Computed elastic constant C11, shear modulus and elastic constant C33 of crystals that contain sulfur

Below are elastic constant C11, shear modulus and elastic constant C33 for 17 crystals that contain sulfur. Every value comes from PBEsol calculations done in the unnamed plane-wave code.

| crystal | structure | C11 (GPa) | shear modulus (GPa) | C33 (GPa) |
|---|---|---|---|---|
| Li2GaInS4 | I-4 | 57 | 18.7 | 61 |
| Zn2Cd3Te3S2 | R3m | 72 | 16.8 | 91 |
| Na2AlGaS4 | I-4 | 81 | 11.4 | 30 |
| Zn2Cd2TeS3 | P3m1 | 81 | 19.7 | 115 |
| MgHg4S5 | I-4m2 | 88 | 16.0 | 68 |
| Zn2Cd4SeS5 | P3m1 | 92 | 20.0 | 114 |
| Cu6TeSeS4 | P3m1 | 98 | 13.2 | 129 |
| Zn3CdSe2S2 | P3m1 | 102 | 25.8 | 123 |
| Mg2SnS3 | P-3m1 | 116 | 39.7 | 126 |
| AgGaS2 | P3m1 | 117 | 25.5 | 193 |
| Zn2BeSe2S | P3m1 | 117 | 33.7 | 148 |
| ZnCuS2 | P3m1 | 121 | 27.2 | 158 |
| Cu3AgGe4P4S4 | R3m | 125 | 33.7 | 159 |
| Zn3BeSeS3 | R3m | 138 | 38.2 | 148 |
| AlInS3 | R3c | 154 | 39.4 | 138 |
| HfGeS4 | I4_1/a | 178 | 40.6 | 163 |
| Al2S3 | R-3c | 183 | 56.2 | 185 |

Set side by side, elastic constant C11 and shear modulus mostly move in the same direction, a higher elastic constant C11 going with a higher shear modulus. Not every pair follows the tendency. The elastic constant C11 of Cu6TeSeS4 is higher than that of Zn2Cd2TeS3 (98 GPa versus 81 GPa), while its shear modulus of 13.2 GPa is lower than the 19.7 GPa of Zn2Cd2TeS3. Those that contain tellurium, 3 in number, average a shear modulus of 16.6 GPa. For the other crystals the mean is 30.4 GPa.

Calculations of this type leave open whether all these crystals can be made, and a number of them exist only on paper.